**Crystals of three elements: minimum direct gaps**

For 8 crystals of three elements, we calculated minimum direct gaps with r2SCAN, using Quantum ESPRESSO 7.5. The results are given in the following table. The geometries were taken from an earlier relaxation with PBEsol. Unlike the other columns, the mean atomic mass is taken from the formula and not from the calculations.

```
crystal          mean atomic mass (u)  minimum direct gap (eV)
LiNO2 (Imm2)                     13.2                    2.639
ScAlN2 (C2/m)                    25.0                    2.181
ZrTiO4 (Cmmm)                    33.8                    2.811
K2PtH4 (I4/mmm)                  39.6                    3.024
TaVO5 (P2/m)                     44.6                    0.947
LiAgS2 (Pnnm)                    44.7                    0.943
ZnHgS2 (P3m1)                    82.5                    0.746
Cd2HgS3 (P3m1)                   86.9                    0.636
```

When the crystals are compared pairwise, the one with the higher mean atomic mass mostly has the smaller minimum direct gap. An exception is found in K2PtH4 and LiNO2. The mean atomic mass is 39.6 u for K2PtH4 and 13.2 u for LiNO2, so K2PtH4 has the higher mean atomic mass, while its minimum direct gap, 3.024 eV, is larger than that of LiNO2, 2.639 eV.